This table holds the band gaps that I calculated for 17 crystals that contain bromine. The calculations were done with TPSS in VASP 6.6.1. I took the crystal structures from a previous relaxation with PBEsol. I derived the mean atomic mass from each formula. It is not a calculated result.

```
crystal	structure	band gap (eV)	mean atomic mass (u)
KBrO3	P2_1/m	4.5	33.4
K3Mo2BrO7	P6_3/mmc	3.3	38.5
Tl2BrCl	R-3m	2.2	131.0
Tl2BrCl	P4/mmm	2.1	131.0
CsRbAl2BrCl5	Imm2	1.8	52.9
K2PtIBr3	Amm2	1.4	91.4
Sr10As5Br4Cl	R-3m	1.4	80.3
Ag2IBr	R3m	1.3	105.6
CsRbIn2BrCl5	Imm2	1.2	70.5
Ba10As5Br4Cl	R-3m	1.1	105.1
CsRbTl2BrCl5	Imm2	0.8	88.4
Bi4BrNO4	C2/m	0.6	99.4
Ag4BrCl3	P4/mmm	0.2	77.2
Hg2AsBr	P3m1	0.0	139.0
Cu2BrN	C2	0.0	55.3
AuSbAsBr	R3m	0.0	118.4
Ca2Si2P3Br3	Cm	0.0	46.9
```

The 3 crystals that contain potassium have a mean band gap of 3.1 eV. The others have a mean of 0.9 eV. I see no clear relation between the band gap and the mean atomic mass in this table. I note that calculations like these cannot tell which of the crystals can be made. Some of them exist only on paper.